### Results for crystals that contain gallium: minimum direct gaps

The table below lists the minimum direct gaps of 7 crystals that contain gallium, which we calculate with WC in FLEUR. We use crystal structures that were relaxed beforehand with PBEsol. Unlike the other values, the mean atomic mass follows from the formula and requires no calculation.

| crystal | mean atomic mass (u) | minimum direct gap (eV) |
|---|---|---|
| Al5GaN6 (P3m1) | 24.06 | 3.4 |
| Sc3GaIn2N6 (P3m1) | 43.19 | 1.1 |
| CaGaGeH (P3m1) | 45.86 | 0.8 |
| K2GaAgCl6 (Fm-3m) | 46.85 | 0.6 |
| Ga2BP3 (I-4m2) | 40.53 | 0.6 |
| GaInBP3 (P3m1) | 48.05 | 0.2 |
| GaAlSb2 (P3m1) | 85.06 | 0.1 |

The minimum direct gap is largest for Al5GaN6, at 3.4 eV, and smallest for GaAlSb2, at 0.1 eV. The table shows a general tendency for the mean atomic mass to decrease as the minimum direct gap increases, although not in every case. Compared with Ga2BP3, CaGaGeH has a larger minimum direct gap, 0.8 eV against 0.6 eV, but a mean atomic mass that is higher, 45.86 u against 40.53 u.